Below are 12 crystals with the antifluorite structure with their volume per atom and band gap, as calculated using SIESTA with PBEsol+D3(BJ). Unlike the other columns, the mean atomic mass is taken from the formula rather than calculated.

```
crystal,volume per atom (Å³),mean atomic mass (u),band gap (eV)
Ag2S,18.375,82.6,0.00
K2Se,34.776,52.4,2.34
Li2Te,21.235,47.2,2.62
Na2Se,24.619,41.7,2.24
Mg2Ge,21.022,40.4,0.24
K2S,31.294,36.8,2.57
Li2Se,16.796,31.0,2.99
Na2S,21.958,26.0,2.66
Mg2Si,20.692,25.6,0.18
Na2O,13.521,20.7,2.14
Li2S,14.615,15.3,3.25
Li2O,7.840,10.0,4.97
```

Volume per atom ranges from 7.840 Å³ for Li2O up to 34.776 Å³ for K2Se. By and large, volume per atom increases along with mean atomic mass across these crystals.

Against the tendency, Ag2S shows a higher mean atomic mass than K2S (82.6 u vs. 36.8 u), while its volume per atom is smaller (18.375 Å³ vs. 31.294 Å³). Mean volume per atom: 15.121 Å³ for the 4 crystals that contain lithium, 23.282 Å³ for all others.